Below you will find 10 films with (100) faces, each with its ionisation energy, band gap and electron affinity. These numbers were calculated, not measured: the method is PBEsol, and the program is GPAW. A different method, r2SCAN, was used earlier to relax the crystal structures.

```
crystal          crystal structure    film  ionisation energy (eV)  band gap (eV)  electron affinity (eV)
SiO2(100)                   rutile  12.6 Å                   8.361          4.663                     3.7
CdSeO4(100)                 Pmn2_1  13.1 Å                   7.745          2.038                     5.7
InTlS2(100)                 I4/mcm   7.7 Å                   5.974          1.279                     4.7
Cd3SeS2(100)                  Imm2   8.4 Å                   5.963          1.575                     4.4
ZrSO(100)                   P4/nmm   9.0 Å                   5.908          1.540                     4.4
Cd3Se2S(100)                  Imm2   8.6 Å                   5.863          1.473                     4.4
B3P2N(100)                    Imm2   6.0 Å                   5.437          0.886                     4.6
In2AsN(100)                 Pmn2_1   7.8 Å                   5.072          0.785                     4.3
Cd2TeSe(100)                P4/nmm   8.3 Å                   4.865          0.986                     3.9
GaIn2SbAs2(100)               Imm2   8.6 Å                   4.796          1.007                     3.8
```

- The highest ionisation energy belongs to SiO2(100) (8.361 eV), and the lowest to GaIn2SbAs2(100) (4.796 eV).
- Crystals with a larger band gap mostly have a higher ionisation energy as well.
- ZrSO(100) and InTlS2(100) go against this. With 1.540 eV, ZrSO(100) has the larger band gap (for InTlS2(100) it is 1.279 eV), but the ionisation energy of ZrSO(100), 5.908 eV, is lower than that of InTlS2(100), 5.974 eV.
- If you take only the 3 crystals that contain oxygen, their ionisation energy averages 7.338 eV, compared with 5.424 eV for the rest.